The table lists the Fermi velocity, mean nearest-neighbour distance, density and density of states near the Fermi level of 19 crystals of two elements, calculated with optB88-vdW in VASP.

| crystal | structure | mean Fermi velocity (×10⁵ m/s) | mean nearest-neighbour distance (Å) | density (g/cm³) | DOS within 0.2 eV of the Fermi level (states/eV per atom) |
|---|---|---|---|---|---|
| ScAl3 | Cu3Au type | 7.08 | 2.9008 | 3.028 | 0.3 |
| Al2Pt | antifluorite | 9.91 | 2.5727 | 7.888 | 0.4 |
| NbMo3 | Cmmm | 7.04 | 2.7310 | 9.698 | 0.5 |
| MnAs | zinc blende | 4.51 | 2.4269 | 4.899 | 0.9 |
| YZn | CsCl type | 2.90 | 3.0828 | 5.680 | 1.2 |
| ScAl | CsCl type | 4.37 | 2.9190 | 3.120 | 0.4 |
| PtSb | NiAs type | 7.92 | 2.8001 | 12.146 | 0.5 |
| MoP | WC type | 5.88 | 2.4698 | 7.165 | 0.4 |
| LuGa3 | Cu3Au type | 8.13 | 2.9785 | 8.535 | 0.4 |
| AlNi | R-3m | 6.57 | 2.4990 | 5.660 | 0.4 |
| LiAg | I4_1/amd | 8.60 | 2.7856 | 5.901 | 0.3 |
| TaGe | P6_3/mmc | 3.73 | 2.5619 | 9.531 | 0.9 |
| AlW | P4/mmm | 7.56 | 2.7115 | 11.310 | 0.6 |
| AlFe | CsCl type | 3.14 | 2.4838 | 5.830 | 1.1 |
| NiSe | NiAs type | 3.99 | 2.5113 | 7.308 | 0.7 |
| Ta3Rh | Cu3Au type | 3.70 | 2.8995 | 15.553 | 1.2 |
| ZrN | rock salt | 9.92 | 2.2979 | 7.201 | 0.3 |
| MgPd | CsCl type | 8.12 | 2.7441 | 6.824 | 0.4 |
| Ta2H | C2/m | 5.33 | 1.9283 | 15.640 | 0.5 |

Of all entries, YZn reaches the largest mean nearest-neighbour distance (3.0828 Å), while Ta2H stays at the smallest (1.9283 Å). Sorting by the mean nearest-neighbour distance leaves the density without any clear pattern. The mean nearest-neighbour distance barely separates PtSb (2.8001 Å) from LiAg (2.7856 Å), while the density does: 12.146 g/cm³ against 5.901 g/cm³.